The table lists the Debye temperature and longitudinal speed of sound of 13 crystals that contain aluminium, all calculated with optB88-vdW in SIESTA.

| crystal | elastic Debye temperature (K) | longitudinal speed of sound (km/s) |
|---|---|---|
| AlSb (zinc blende) | 282 | 4.655 |
| Al3Rh (Cu3Au type) | 374 | 5.932 |
| AlIn3N4 (P-43m) | 424 | 5.893 |
| YAlN2 (P3m1) | 429 | 6.663 |
| NbAlPb2O6 (Fm-3m) | 470 | 5.895 |
| Al3Co (Cu3Au type) | 502 | 6.881 |
| AlRu (CsCl type) | 503 | 6.550 |
| AlNi (CsCl type) | 504 | 6.569 |
| InAlN2 (P-4m2) | 523 | 6.822 |
| AlCo (CsCl type) | 602 | 7.202 |
| AlF3 (R-3c) | 662 | 6.391 |
| Al3InN4 (P-43m) | 679 | 8.216 |
| AlN (zinc blende) | 919 | 10.492 |

The highest Debye temperature belongs to AlN (919 K), the lowest Debye temperature to AlSb (282 K). There is a tendency for the Debye temperature to be higher in crystals whose longitudinal speed of sound is higher. Compare Al3Co with AlF3: a higher longitudinal speed of sound for Al3Co (6.881 km/s against 6.391 km/s) comes with a lower Debye temperature (502 K against 662 K).